Crystals of space group I4mm that contain carbon compared by density of states near the Fermi level and lattice parameter a

The table lists density of states near the Fermi level and lattice parameter a for 8 crystals of space group I4mm that contain carbon, calculated at the LDA level with VASP. Mean atomic masses are taken from the formulas rather than computed.

| crystal | mean atomic mass (u) | DOS within 0.2 eV of the Fermi level (states/eV per atom) | a (Å) |
|---|---|---|---|
| TaNbCrC3 | 60.3 | 0.55 | 3.071 |
| TaNbVC3 | 60.1 | 0.42 | 3.070 |
| Ti2VC2N | 30.8 | 0.42 | 2.948 |
| TaNbMoC3 | 67.6 | 0.38 | 3.103 |
| Ti2NbC2N | 37.8 | 0.34 | 3.045 |
| TiTaNbC3 | 59.6 | 0.32 | 3.101 |
| HfTaNbC3 | 81.4 | 0.31 | 3.164 |
| HfTi2C2N | 52.0 | 0.26 | 3.095 |

Crystals with a higher mean atomic mass mostly have a larger lattice parameter a as well. Compared with TiTaNbC3, TaNbCrC3 has a higher mean atomic mass, 60.3 u against 59.6 u, but a smaller lattice parameter a, 3.071 Å against 3.101 Å.